The table lists density, Young's modulus and minimum optical phonon frequency for 13 crystals that contain nickel, calculated with PBEsol in the unnamed code.

```
crystal     structure  density (g/cm³)  Young's modulus (GPa)  min. optical phonon at Γ (cm⁻¹)
ZnNiPb2         P-3m1           10.820                  74.04                            85.23
NiCuAg2Sn4       C2/m            8.521                  93.34                            55.93
NiPdGe         Pmn2_1           10.008                  99.58                            57.77
Al2NiAg       Heusler            6.663                 115.85                           116.36
AlNi2Mo       Heusler            8.004                 134.16                           142.70
Al4Ni3Ag       P4/mmm            6.397                 170.55                           105.41
TaNiIr           Pnma           16.869                 184.82                            65.84
Ni3N4           Fd-3m            6.292                 208.29                           209.46
SrZrNi4P4        C2/m            6.538                 225.19                           104.95
NiIrSi2          Pmm2           10.276                 262.86                           128.10
NiPt           P4/mmm           16.401                 279.67                           184.75
VCrNi8           P4/m            9.010                 285.72                           165.24
NiRh2            Immm           11.675                 341.05                           159.99
```

The Young's modulus ranges from 74.04 GPa for ZnNiPb2 to 341.05 GPa for NiRh2. A higher Young's modulus generally goes with a higher minimum optical phonon frequency in this set.

The trend does not hold for SrZrNi4P4 and AlNi2Mo. With 225.19 GPa against 134.16 GPa, the Young's modulus of SrZrNi4P4 is higher, while its minimum optical phonon frequency, 104.95 cm⁻¹ against 142.70 cm⁻¹, is lower. Averaged over the 3 crystals that contain silver, the Young's modulus is 126.58 GPa. For the rest it is 209.54 GPa.